### Computed substitution energy, density of states near the Fermi level and change in volume per atom for antimony-doped crystals

Each of the 7 antimony-doped crystals below is given with its substitution energy, density of states near the Fermi level and change in volume per atom. These were calculated with r2SCAN+rVV10 in VASP 6.6.1.

| crystal | crystal structure | defect | substitution energy (eV) | DOS within 0.4 eV of the Fermi level (states/eV per atom) | change in volume (%) |
|---|---|---|---|---|---|
| PtSnSe4 | P-3m1 | Sb-doped, cell of 24 atoms | 0.8 | 0.2 | 0.3 |
| TaW3Te4Se4 | P3m1 | Sb-doped, cell of 36 atoms | 1.3 | 0.4 | -0.4 |
| Ti2Te2C | I4/mmm | Sb-doped, cell of 25 atoms | 0.9 | 0.6 | -0.3 |
| TiMoTe2S2 | P-6m2 | Sb-doped, cell of 24 atoms | 3.0 | 0.5 | 5.4 |
| NbMoTe2Se2 | P-6m2 | Sb-doped, cell of 24 atoms | 3.5 | 0.4 | 3.5 |
| TaWSe4 | P-6m2 | Sb-doped, cell of 24 atoms | 3.6 | 0.4 | 4.3 |
| NbWTe3S | P3m1 | Sb-doped, cell of 24 atoms | 0.8 | 0.4 | -1.1 |

In general, the higher the substitution energy, the larger the change in volume per atom. Sb-doped TaW3Te4Se4 and Sb-doped PtSnSe4 go against this. The substitution energy of Sb-doped TaW3Te4Se4 is higher, 1.3 eV against 0.8 eV. Yet its change in volume per atom is smaller, -0.4 % against 0.3 %.

The energies are for neutral defects. The reference for exchanged atoms is the pure elements.